For 8 crystals that contain oxygen we computed the mean nearest-neighbour distance and density with LDA+U in Quantum ESPRESSO, and the results are collected in the table.

| crystal | structure | mean nearest-neighbour distance (Å) | density (g/cm³) |
|---|---|---|---|
| Ba2HfTiO6 | Fm-3m | 2.16 | 7.53 |
| SrTiO3 | cubic perovskite | 2.09 | 5.27 |
| Mg3ZnO4 | Pm-3m | 2.09 | 4.60 |
| Ti2CO2 | I-4m2 | 1.87 | 3.86 |
| VCdO3 | Cmcm | 1.84 | 4.51 |
| Ti3SiO8 | Immm | 1.84 | 4.35 |
| TiSi3O8 | Immm | 1.78 | 4.33 |
| Mg2SiO4 | spinel | 1.77 | 3.66 |

The density spans the range from 3.66 g/cm³ for Mg2SiO4 to 7.53 g/cm³ for Ba2HfTiO6. Most crystals with a higher density also show a larger mean nearest-neighbour distance, but this holds as a tendency rather than a rule. Compare VCdO3 with Ti2CO2. Although VCdO3 has a higher density (4.51 g/cm³ versus 3.86 g/cm³), its mean nearest-neighbour distance is smaller (1.84 Å versus 1.87 Å).